**Densities of states near the Fermi level of crystals of space group Imm2**

The following table gives the densities of states near the Fermi level of 9 crystals of space group Imm2, as calculated with r2SCAN in VASP 6.6.1. The crystal structures had been relaxed beforehand with PBE. Unlike the other columns, the mean atomic mass was derived from the formula of each crystal rather than calculated.

```
crystal     DOS within 0.2 eV of the Fermi level (states/eV per atom)  mean atomic mass (u)
Si2C                                                            0.132                 22.73
CoPdRuSi6                                                       0.194                 48.33
CoIrRuSi6                                                       0.315                 57.86
CoNiRuSi6                                                       0.326                 43.02
HfNb3N4                                                         0.339                 64.15
CoPtRuSi6                                                       0.362                 58.18
ZrTiNbN3                                                        0.388                 45.67
ZrHfNb2VN5                                                      0.520                 57.65
Al2CoNi2                                                        0.878                 46.06
```

Of the crystals in the table, Al2CoNi2 had the highest density of states near the Fermi level, at 0.878 states/eV per atom, and Si2C the lowest, at 0.132 states/eV per atom. No clear relation between the density of states near the Fermi level and the mean atomic mass was evident in this table. Averaged over the 5 crystals that contain silicon, the density of states near the Fermi level was 0.266 states/eV per atom, compared with 0.531 states/eV per atom for the remaining crystals.